The minimum direct gaps of 11 crystals that contain molybdenum were calculated with r2SCAN+rVV10. The program was VASP. The results are in the table. The atomic positions and cells had already been relaxed with rVV10. The mean atomic mass does not come from the calculations. It is found from the formula alone.

```
crystal     structure  minimum direct gap (eV)  mean atomic mass (u)
WMoSe4          P-3m1                     1.24                    99
WMoTe2S2         P3m1                     1.23                   100
MoTeSe          P-3m1                     1.21                   101
WMoO6            Amm2                     1.19                    47
WMo3S12            Pm                     1.14                    54
MoTe2        P6_3/mmc                     1.01                   117
WMo3Te6Se2       P3m1                     0.96                   116
WMoTe4           Pmmn                     0.94                   132
WMoTe4          P-6m2                     0.90                   132
CrMoS4          P-6m2                     0.67                    46
WMo3Se12           Pm                     0.43                    89
```

Compare the mean atomic mass with the minimum direct gap. No clear pattern appears. Of all the crystals, WMoSe4 has the largest minimum direct gap. It is 1.24 eV. At the other end stands WMo3Se12, with 0.43 eV.